## A table of formation energy and band gap for crystals that contain sodium

The formation energy and band gap shown below were not measured but calculated, with PBEsol in Quantum ESPRESSO 7.5, for 12 crystals that contain sodium.

| crystal | structure | formation energy (eV/atom) | band gap (eV) |
|---|---|---|---|
| NaLiNb2S6 | R32 | −0.92 | 0.0 |
| NaAs3 | R-3m | 0.38 | 0.0 |
| NaZnSb | P4/nmm | −0.28 | 0.0 |
| NaLaPb2O6 | I-42m | −1.62 | 0.1 |
| NaMgP | P4/nmm | −0.61 | 1.6 |
| Na2HfMoO6 | R3 | −2.49 | 1.8 |
| Na2NbNO6 | R32 | −1.42 | 1.9 |
| NaNbO3 | Pm | −2.55 | 2.0 |
| Na3TaNb2O9 | Cm | −2.60 | 2.1 |
| NaLaS2 | R-3m | −1.87 | 2.5 |
| Na2Li2VInO6 | Cm | −1.94 | 2.6 |
| Na5BrCl4 | R-3m | −1.82 | 4.1 |

In most cases, the crystal with the higher formation energy of a pair is also the one whose band gap is smaller, so one property tends to fall as the other rises. An exception can be found in Na5BrCl4 and NaNbO3. With −1.82 eV/atom, Na5BrCl4 has a higher formation energy than NaNbO3 with −2.55 eV/atom, yet its band gap (4.1 eV) is larger than the band gap of NaNbO3 (2.0 eV).

Band gaps from PBEsol are generally smaller than what measurements give, and this should be kept in mind when reading them.